For 6 crystals of space group P-62m that contain boron, we calculated the lattice parameter a, elastic constant C11, longitudinal speed of sound and bulk modulus with PET-OMat-S, using UPET. The results are collected in the table below.

```json
[
  {"crystal": "NbMnB", "a (Å)": 6.14, "C11 (GPa)": 475.20, "longitudinal speed of sound (km/s)": 7.90, "bulk modulus (GPa)": 257},
  {"crystal": "NbRuB", "a (Å)": 6.33, "C11 (GPa)": 433.40, "longitudinal speed of sound (km/s)": 6.74, "bulk modulus (GPa)": 261},
  {"crystal": "NbCoB", "a (Å)": 5.89, "C11 (GPa)": 416.08, "longitudinal speed of sound (km/s)": 7.28, "bulk modulus (GPa)": 249},
  {"crystal": "Ta6Si2B", "a (Å)": 6.93, "C11 (GPa)": 375.86, "longitudinal speed of sound (km/s)": 5.19, "bulk modulus (GPa)": 210},
  {"crystal": "TiCrB", "a (Å)": 6.05, "C11 (GPa)": 365.85, "longitudinal speed of sound (km/s)": 8.09, "bulk modulus (GPa)": 203},
  {"crystal": "Ti12Si4BC", "a (Å)": 6.76, "C11 (GPa)": 274.64, "longitudinal speed of sound (km/s)": 7.77, "bulk modulus (GPa)": 148}
]
```

As a rule, though not without exceptions, the crystals with the higher elastic constants C11 also show the higher bulk moduli. NbMnB runs against this trend. Its elastic constant C11 is higher than that of NbRuB (475.20 GPa against 433.40 GPa), yet its bulk modulus is lower (257 GPa against 261 GPa). The highest elastic constant C11 in the table belongs to NbMnB (475.20 GPa), and the lowest to Ti12Si4BC (274.64 GPa).